For 7 crystals that contain nitrogen I computed the volume per atom, density and formation energy with PBE in VASP. The table gives the results.

```
crystal             volume per atom (Å³)  density (g/cm³)  formation energy (eV/atom)
In6SbAsP2N2 (P3m1)                24.692             5.47                       0.099
Al5GaIn2As6N2 (Cm)                21.215             4.46                      -0.364
Si3GePb2N8 (Pm)                   13.232             6.13                      -0.025
YScN2 (Cm)                        13.154             5.11                      -1.771
AlGa5PN5 (Cm)                     12.913             5.11                      -0.441
AlGaBN3 (P3m1)                     9.477             4.37                      -0.698
Al2B3PN4 (Imm2)                    8.900             3.24                      -0.754
```

In general, where the volume per atom is larger, the formation energy tends to be higher too. YScN2 and AlGaBN3 go against this. YScN2 has the larger volume per atom of the two (13.154 Å³ against 9.477 Å³), but its formation energy of -1.771 eV/atom is lower than the -0.698 eV/atom of AlGaBN3.

YScN2 and AlGa5PN5 have nearly the same volume per atom (13.154 Å³ and 12.913 Å³) but clearly different formation energies (-1.771 eV/atom and -0.441 eV/atom). The largest volume per atom I found is that of In6SbAsP2N2 (24.692 Å³). The smallest volume per atom is that of Al2B3PN4 (8.900 Å³). I cannot tell from calculations of this kind whether all of these crystals can be made, and some exist only on paper.